For 12 crystals that contain lead, the mean nearest-neighbour distance and density listed here come from calculations with PET-OMat-S, carried out in UPET. The mean atomic mass does not come from the calculations at all but simply from the composition in the formula.

```
crystal      structure  mean nearest-neighbour distance (Å)  density (g/cm³)  mean atomic mass (u)
Pb3Te2S           Cmmm                                3.114              7.6                151.48
La5Pb3C       P6_3/mcm                                3.072              7.8                147.57
Re6GePbC2       P4/mmm                                2.238             16.5                142.11
Cd3Pb3Se4S2       P4mm                                2.806              7.1                111.57
Pt2PbO3           Cmmm                                2.153             11.3                107.56
Si3Ge5Pb3C        P3m1                                2.432              6.0                 90.08
NbFePb2O6       P4/mmm                                2.149              8.2                 65.91
ZrTi2Pb3O9        Pmm2                                2.027              7.4                 63.50
VPb2Se2ClO8       P2_1                                1.928              5.6                 56.19
BaTi2PbO6        Fm-3m                                2.167              6.9                 53.63
SiGePb2O8        P-4m2                                1.741              3.4                 53.59
PbCO3             Pnma                                1.565              6.3                 53.44
```

SiGePb2O8 has the lowest density in the table (3.4 g/cm³), and Re6GePbC2 the highest (16.5 g/cm³). There is a general trend linking the two properties. Crystals whose density is higher mostly have a mean atomic mass that is higher too.

Pt2PbO3 and Pb3Te2S go against the tendency: Pt2PbO3 has the higher density of the two (11.3 g/cm³ against 7.6 g/cm³), while its mean atomic mass is lower (107.56 u against 151.48 u). Why is Pb3Te2S less dense than Pt2PbO3 when its atoms are heavier? Because they are packed less tightly, at 32.907 Å³ per atom against 15.845 Å³, and the extra space outweighs the extra mass. The same kind of departure appears for NbFePb2O6 and Cd3Pb3Se4S2. Here NbFePb2O6 is the crystal with the higher density, at 8.2 g/cm³ rather than 7.1 g/cm³, but its mean atomic mass, 65.91 u, is lower than the 111.57 u of Cd3Pb3Se4S2. Density is mean atomic mass divided by volume per atom, so heavier atoms do not guarantee a denser crystal if they are spread out enough. That is what happens with Cd3Pb3Se4S2: its volume per atom is 26.199 Å³, while that of NbFePb2O6 is 13.319 Å³.